## Calculated defect formation energy and density of states near the Fermi level for point defects in crystals that contain germanium

This section looks at 9 point defects in crystals that contain germanium. For each of them, the defect formation energy and density of states near the Fermi level were calculated with PBEsol, using Quantum ESPRESSO.

| crystal | crystal structure | defect | defect formation energy (eV) | DOS within 0.4 eV of the Fermi level (states/eV per atom) |
|---|---|---|---|---|
| La2ZnPtGe2 | P-6m2 | La vacancy, cell of 23 atoms | 4.123 | 0.6 |
| Ti5Ge3 | P6_3/mcm | Ge-on-Ti antisite (8-fold site), cell of 32 atoms | 4.070 | 0.7 |
| Si2Ge5C5 | Pm | C-on-Si antisite (3-fold site), cell of 24 atoms | 3.563 | 0.1 |
| NbW2Si5Ge | Cm | Si vacancy (site 5 of 5), cell of 26 atoms | 3.232 | 0.4 |
| W2MoSi4Ge2 | Fmm2 | Si vacancy (next to 2 Ge, 3 Mo, 3 Si and 2 W), cell of 26 atoms | 2.704 | 0.4 |
| Si2Ge3C | Cm | Si vacancy (next to 2 C), cell of 35 atoms | 1.891 | 0.2 |
| WSiGe | I4mm | Ge-on-Si antisite, cell of 27 atoms | 0.592 | 0.2 |
| Si3Ge3C2 | R3m | Si-on-Ge antisite (next to 4 Si), cell of 32 atoms | -0.217 | 0.2 |
| Si3Ge2C | I-4m2 | Si-on-Ge antisite, cell of 30 atoms | -0.421 | 0.1 |

Among these crystals, the defect formation energy is highest for the La vacancy in La2ZnPtGe2 (4.123 eV) and lowest for the Si-on-Ge antisite in Si3Ge2C (-0.421 eV). As a rough trend, the density of states near the Fermi level is higher for crystals whose defect formation energy is higher.

An exception is the C-on-Si antisite in Si2Ge5C5: its defect formation energy is higher than that of the Si vacancy in Si2Ge3C (3.563 eV against 1.891 eV), yet its density of states near the Fermi level is lower (0.1 states/eV per atom against 0.2 states/eV per atom). If the table is split, the 4 crystals that contain carbon give a mean defect formation energy of 1.204 eV, and the remaining crystals give 2.944 eV. The defect energies are for neutral defects, with atoms exchanged with the pure elements.